The table gives defect formation energy and maximum gap near the Fermi level of 7 hydrogen interstitials in crystals that contain oxygen. These are calculated values, obtained with LDA in GPAW.

```
crystal   crystal structure                                                                   defect  defect formation energy (eV)  max. gap near the Fermi level (eV)
LaYTa2O8                 C2                                         H interstitial, cell of 25 atoms                           1.6                                3.62
HfTi3O8                  Pm                                         H interstitial, cell of 25 atoms                           0.6                                3.40
Si2CO6                   C2                                         H interstitial, cell of 37 atoms                           2.1                                3.36
AlInO3                  R32                                         H interstitial, cell of 41 atoms                           1.8                                2.49
GeO2               P4_2/mnm                                         H interstitial, cell of 25 atoms                           1.5                                1.96
NaTaO3               P4/mbm                                         H interstitial, cell of 31 atoms                           2.7                                1.12
SnO2               P4_2/mnm  H interstitial, +3% biaxial strain in the (001) plane, cell of 25 atoms                           0.0                                0.91
```

The maximum gap near the Fermi level ranges from 0.91 eV for the H interstitial in SnO2 to 3.62 eV for the H interstitial in LaYTa2O8. No clear link between the defect formation energy and the maximum gap near the Fermi level appears in these results. All defects are neutral. Energies refer to exchange of atoms with the pure elements.